Crystals with the half-Heusler structure: calculated elastic constant C11 and lattice parameter a

The table below lists the elastic constant C11 and lattice parameter a of 15 crystals with the half-Heusler structure, all calculated with PET-OMat-S in UPET.

| crystal | C11 (GPa) | a (Å) |
|---|---|---|
| VCoSn | 241 | 5.80 |
| TaGaPt | 223 | 6.06 |
| TaInPt | 219 | 6.26 |
| NbInPt | 210 | 6.29 |
| TaTlPt | 204 | 6.32 |
| VOsSb | 190 | 6.09 |
| GdNiSb | 181 | 6.41 |
| LaNiBi | 151 | 6.73 |
| LaPtSb | 149 | 6.86 |
| CoCuPt | 148 | 5.64 |
| FeNiSb | 145 | 5.87 |
| AlInPt | 138 | 6.23 |
| ZnCuP | 136 | 5.67 |
| MgAuSn | 73 | 6.52 |
| LiSnBi | 23 | 7.30 |

The elastic constant C11 is highest for VCoSn (241 GPa) and lowest for LiSnBi (23 GPa). The elastic constant C11 does not follow the lattice parameter a in any evident way here. Replacing one element by its heavier group neighbours lowers the elastic constant C11 at each step: TaGaPt 223 GPa, TaInPt 219 GPa, TaTlPt 204 GPa.